For 15 crystals that contain tantalum, the longitudinal speed of sound and elastic constant C44 were calculated in SevenNet 0.13.0 at the SevenNet-l3i5 level and are listed below.

| crystal | structure | longitudinal speed of sound (km/s) | C44 (GPa) |
|---|---|---|---|
| TaNb2C3 | I4/mmm | 7.3 | 118 |
| TiTa2Cr2C5 | I4/mmm | 7.0 | 99 |
| HfTaC2 | P4/mmm | 6.2 | 143 |
| Ta3Al3C5 | P6_3/mmc | 5.9 | 88 |
| Ti3TaCo8 | R3m | 5.6 | 60 |
| Ba2TaCoO6 | P4/mmm | 5.3 | 78 |
| Ta2C | CdI2 type | 5.1 | 91 |
| Ta3Si | Pm-3n | 4.8 | 75 |
| Ta3W3C2N | P3 | 4.7 | 100 |
| TaWC | R3m | 4.3 | 52 |
| MgTaInC | P-6m2 | 4.2 | 14 |
| TaMnAlIr | F-43m | 4.0 | 61 |
| Ta6InSn | Pm-3 | 4.0 | 26 |
| Ta3Nb | Fm-3m | 3.8 | 11 |
| Cs2TaCl6 | Fm-3m | 1.9 | 4 |

At the top of the longitudinal speed of sound range sits TaNb2C3 with 7.3 km/s. At the bottom is Cs2TaCl6 with 1.9 km/s. As a general tendency, a higher longitudinal speed of sound goes with a higher elastic constant C44 in this table. Against the tendency, Ti3TaCo8 shows a higher longitudinal speed of sound than Ta3W3C2N (5.6 km/s vs. 4.7 km/s), while its elastic constant C44 is lower (60 GPa vs. 100 GPa). TaWC and TaMnAlIr form a further exception. TaWC has the higher longitudinal speed of sound (4.3 km/s against 4.0 km/s), yet its elastic constant C44 (52 GPa) is lower than that of TaMnAlIr (61 GPa). Mean longitudinal speed of sound: 5.6 km/s for the 8 crystals that contain carbon, 4.2 km/s for all others. Not all of these crystals are known to be makeable. Calculations of this kind do not settle the question, and some exist only on paper.